## Calculated minimum direct gaps for crystals that contain caesium

For 11 crystals that contain caesium the table gives minimum direct gaps. The numbers were calculated with PBE0@PBE, run in GPAW. The crystal structures were relaxed beforehand with LDA, a different method from the one used here. The mean atomic mass is not a calculated result. It follows directly from the formula.

| crystal | minimum direct gap (eV) | mean atomic mass (u) |
|---|---|---|
| CsHgSbSe3 (Cmc2_1) | 2.40 | 115 |
| CsPbBr3 (I4/mcm) | 2.74 | 116 |
| CsPbBr2F (P4/mmm) | 3.04 | 104 |
| Cs2TaNbO6 (P4/mmm) | 3.76 | 64 |
| CsKHI (P4mm) | 4.73 | 75 |
| Cs2ICl (R-3m) | 5.96 | 107 |
| Cs2YAgF6 (Fm-3m) | 6.46 | 58 |
| Cs2RbYF6 (Fm-3m) | 9.55 | 55 |
| Cs2KYF6 (Fm-3m) | 10.09 | 51 |
| Cs2NaYF6 (Fm-3m) | 10.60 | 49 |
| Cs2LiYF6 (Fm-3m) | 10.95 | 48 |

- The largest minimum direct gap belongs to Cs2LiYF6, at 10.95 eV, and the smallest minimum direct gap to CsHgSbSe3, at 2.40 eV.
- On the whole, the crystals with a higher mean atomic mass are the ones with a smaller minimum direct gap.
- Cs2ICl breaks this: its mean atomic mass is higher than that of Cs2TaNbO6, 107 u against 64 u, yet its minimum direct gap is larger, 5.96 eV against 3.76 eV.
- Swap one element for the next one down the group and the minimum direct gap goes down: Cs2LiYF6 10.95 eV, Cs2NaYF6 10.60 eV, Cs2KYF6 10.09 eV, Cs2RbYF6 9.55 eV.